The table below lists the minimum direct gaps of 12 crystals that contain selenium, calculated with PBE in GPAW. The geometries used here come from an earlier relaxation with PBEsol. For clarity, the mean atomic mass is derived from the formula and is not a calculated result.

\begin{tabular}{lrr}
\hline
crystal & mean atomic mass (u) & minimum direct gap (eV) \\
\hline
Pb3Se2S (P-3m1) & 135 & 0.3 \\
Cd5TeSe2S2 (Imm2) & 91 & 0.4 \\
Zn3Sn2Te4Se (Cm) & 102 & 0.5 \\
CaLuScTe2Se2 (P2/m) & 96 & 0.5 \\
Cd3TeSe2 (Cmc2\_1) & 104 & 0.7 \\
Pt4Te3SeS4 (R3m) & 114 & 0.8 \\
Sb3Se4Br (C2/m) & 95 & 0.8 \\
Mg2ZnHgSe4 (Cm) & 79 & 1.0 \\
Mg4TeSe3 (P3m1) & 58 & 1.6 \\
Zn6SeS5 (P3m1) & 53 & 1.7 \\
Zn2Al3InSe8 (C2) & 68 & 1.8 \\
KNaSe (half-Heusler) & 47 & 2.2 \\
\hline
\end{tabular}

Of the crystals listed, KNaSe has the largest minimum direct gap, at 2.2 eV, while Pb3Se2S has the smallest, at 0.3 eV. There is a general tendency for the minimum direct gap to be smaller in crystals whose mean atomic mass is higher, with some departures. This does not hold for Pt4Te3SeS4 and Cd5TeSe2S2. Although the mean atomic mass of Pt4Te3SeS4 is higher (114 u compared with 91 u), its minimum direct gap is larger (0.8 eV compared with 0.4 eV).

Some of the crystals considered exist only on paper, and calculations of this type do not indicate which of them can be made.